## Band gaps of crystals that contain oxygen

For 12 crystals that contain oxygen, the band gaps were calculated with LDA+U in SIESTA 5.4.2, and the table gathers the results. All geometries had first been relaxed with PBE, a different method from the one used here. The mean atomic mass is not a calculated result. It follows directly from the chemical formula.

```
crystal	structure	band gap (eV)	mean atomic mass (u)
MgTiO3	R-3	3.811	24.0
Zr2HfGeO8	P2/m	1.930	46.8
Sr2HfTiO6	I4/m	2.793	49.8
CaHf2PbO6	I-42m	3.279	70.0
ZrHf2TiO8	C222	3.100	52.0
Sr2ZrHfO6	I4/m	3.646	54.1
Y2HfTiO7	Cm	4.396	46.9
BaSrHfTiO6	I-4	2.572	54.7
SrCaZr2O6	P4/mmm	3.110	40.6
AlInCu2O4	Imm2	1.042	41.6
SnO2	P3_221	1.660	50.2
Ba2HfTiO6	P4/mmm	2.047	59.7
```

As far as this table goes, mean atomic mass and band gap appear unrelated.